### Crystals that contain tin: Young's modulus, elastic constant C44 and density

Here we collect 9 crystals that contain tin and list their Young's modulus, elastic constant C44 and density. All values were calculated with PET-MAD-S 1.6+D3(BJ), using UPET.

```
crystal	structure	Young's modulus (GPa)	C44 (GPa)	density (g/cm³)
Ru4Ge3Sn	R3	184.66	70	10.3
SnC	zinc blende	212.65	120	6.8
Ba2SnPbF8	P4mm	52.09	19	6.1
MgSnO3	R-3	225.66	82	5.7
GeSnTe4	I-4	29.34	20	5.6
PtSn3S8	P-3m1	64.91	13	5.1
MgSn2Br6	P-31m	32.30	20	4.4
CsSnBr3	cubic perovskite	25.98	6	4.2
Si6SnC7	R3m	368.21	130	4.0
```

In most cases, going to a crystal with a higher elastic constant C44 also brings a higher Young's modulus. The tendency does not hold everywhere. Take GeSnTe4 and PtSn3S8: GeSnTe4 has the higher elastic constant C44, 20 GPa against 13 GPa, but its Young's modulus of 29.34 GPa is lower than the 64.91 GPa of PtSn3S8. The highest Young's modulus in the table belongs to Si6SnC7, at 368.21 GPa, and the lowest to CsSnBr3, at 25.98 GPa.